## Calculated distance to the site's neighbours, change in volume per atom and substitution energy for silver-doped crystals

This table collects 10 silver-doped crystals. Their distance to the site's neighbours, change in volume per atom and substitution energy were calculated with SevenNet at the SevenNet-l3i5 level.

```
crystal   crystal structure                      defect  mean distance to neighbours (Å)  change in volume (%)  substitution energy (eV)
CoNi3Si8               Cmmm  Ag-doped, cell of 24 atoms                            2.597                 5.827                     3.175
Si3N4                P6_3/m  Ag-doped, cell of 42 atoms                            2.024                 2.599                     8.780
GaCuSe2               I-42d  Ag-doped, cell of 32 atoms                            2.608                 1.728                     0.281
Al4CuPt              P4/mmm  Ag-doped, cell of 24 atoms                            2.687                 1.584                     0.276
MoN                  P6_3mc  Ag-doped, cell of 32 atoms                            2.307                 0.981                     3.210
Si3GeO8                  C2  Ag-doped, cell of 24 atoms                            1.994                 0.959                    10.860
GaAs               wurtzite  Ag-doped, cell of 36 atoms                            2.559                 0.626                     1.504
Lu2MgS4              spinel  Ag-doped, cell of 28 atoms                            2.554                 0.406                     2.851
Ba2MgGa7              P-4m2  Ag-doped, cell of 40 atoms                            2.696                −0.301                     0.109
Ca2Sn                  Pnma  Ag-doped, cell of 24 atoms                            3.129                −2.276                     0.737
```

Among the crystals in the table, Ag-doped Ca2Sn has the largest distance to the site's neighbours at 3.129 Å, and Ag-doped Si3GeO8 has the smallest at 1.994 Å. As a rule of thumb for this set, the larger the distance to the site's neighbours, the lower the substitution energy, with some exceptions. An example that goes the other way: the distance to the site's neighbours of Ag-doped Ca2Sn (3.129 Å) is larger than that of Ag-doped Al4CuPt (2.687 Å), and still Ag-doped Ca2Sn has a higher substitution energy, 0.737 eV compared with 0.276 eV. If you split the table, the 3 crystals that contain silicon come to a mean distance to the site's neighbours of 2.205 Å, compared with 2.649 Å for the rest. The defects are neutral, and their energies are for atoms exchanged with the pure elements.